Calculated density and formation energy of crystals that contain fluorine

Listed in the table are the density and formation energy of 18 crystals that contain fluorine, computed with PET-MAD-S 1.6+D3(BJ) using the UPET code. The mean atomic mass, by contrast, is not a result of the calculations. It can be found from the formula. A word of caution: calculations like these say nothing about whether every crystal here can be made, and some of them are known only on paper.

```
crystal             structure  density (g/cm³)  formation energy (eV/atom)  mean atomic mass (u)
K2GeF6                  P-3m1            3.580                      -3.057                 29.42
ZrHfF8                     P2            5.814                      -4.006                 42.17
CsMgF3       cubic perovskite            4.886                      -3.518                 42.84
Ba2Zr2N3F3              P-4m2            5.888                      -2.622                 55.61
Ti3Br5ClF6                 C2            3.180                      -2.593                 46.17
LiBrF                  I4/mmm            3.425                      -1.925                 35.28
MgZnH2F2                 Cmmm            3.460                      -1.670                 21.62
AlAuF4                   Cmmm            6.122                      -2.613                 49.99
CsRbTiF6                 P3m1            4.158                      -3.587                 42.25
Li2ZrF6                 P-31m            3.745                      -3.728                 24.34
RbMgF3       cubic perovskite            4.207                      -3.609                 33.35
Al4N3F3                    C2            3.584                      -2.220                 20.69
RbBF4                    Cmcm            2.730                      -3.261                 28.71
AlH4NF4                I4/mcm            2.509                      -2.130                 12.10
SrLi4Se2F2             P4/mmm            2.697                      -2.109                 34.59
ZrHfGa2P4F2              Imm2            5.076                      -1.137                 57.11
Cs3CdPb2F9              P-3m1            5.904                      -2.755                 73.10
CsHF2                  I4/mcm            4.000                      -2.455                 42.98
```

The density follows the mean atomic mass fairly well here. In most pairs of crystals, the one with the higher mean atomic mass also has the higher density. Look at Ti3Br5ClF6 and RbMgF3 to see that the rule is not strict: Ti3Br5ClF6 has a higher mean atomic mass (46.17 u against 33.35 u), but a lower density (3.180 g/cm³ against 4.207 g/cm³). Ti3Br5ClF6 has the heavier atoms, yet it is less dense than RbMgF3. The reason lies in the volume: an atom in Ti3Br5ClF6 takes up 24.11 Å³, one in RbMgF3 only 13.16 Å³. Since density is mean atomic mass over volume per atom, this difference in volume decides the comparison. SrLi4Se2F2 and Al4N3F3 likewise do not follow this pattern. With 34.59 u, SrLi4Se2F2 has a higher mean atomic mass than Al4N3F3, which has 20.69 u, but the density of SrLi4Se2F2 (2.697 g/cm³) is lower than that of Al4N3F3 (3.584 g/cm³). At first sight it may seem odd that SrLi4Se2F2 is less dense than Al4N3F3 even though its atoms are heavier. The explanation is that they take up more room, 21.29 Å³ per atom against 9.59 Å³, and density is the mean atomic mass divided by the volume per atom.